## Point defects in crystals that contain oxygen: change in volume per atom and maximum atomic spin moment

This brief covers 8 point defects in crystals that contain oxygen. The change in volume per atom and maximum atomic spin moment in the table come from my r2SCAN+D3(BJ) calculations in VASP 6.6.1.

\begin{tabular}{lrrrr}
\hline
crystal & crystal structure & defect & change in volume (\%) & max. spin moment of an atom (μB) \\
\hline
InBrO & Pmmn & 25\% S & -1.52 & 0.543 \\
ZnCdH4O4 & P2/m & Cu-doped, cell of 40 atoms & -0.78 & 0.678 \\
CoO2 & CdI2 type & N-doped, cell of 27 atoms & -0.63 & 0.745 \\
NiO2 & CdI2 type & Cu-doped, cell of 27 atoms & -0.42 & 0.496 \\
PbO & P4/nmm & 6.25\% Ag & -0.25 & 0.406 \\
ZrO2 & CdI2 type & 5.56\% N & 0.16 & 0.548 \\
AlGaIn2O6 & R3 & Pb-doped, cell of 40 atoms & 6.01 & 0.225 \\
Mg3H4O5 & P-3m1 & Sb-doped, cell of 48 atoms & 6.57 & 0.309 \\
\hline
\end{tabular}

I see a tendency for a larger maximum atomic spin moment to go with a smaller change in volume per atom. It is not without exceptions. I note an exception in N-doped CoO2 and InBrO with 25% S. The maximum atomic spin moment is 0.745 μB for N-doped CoO2 and 0.543 μB for InBrO with 25% S, and the change in volume per atom is -0.63 % and -1.52 %, so the change in volume per atom of N-doped CoO2 is larger. The change in volume per atom is largest for Sb-doped Mg3H4O5 and smallest for InBrO with 25% S, at 6.57 % and -1.52 % respectively.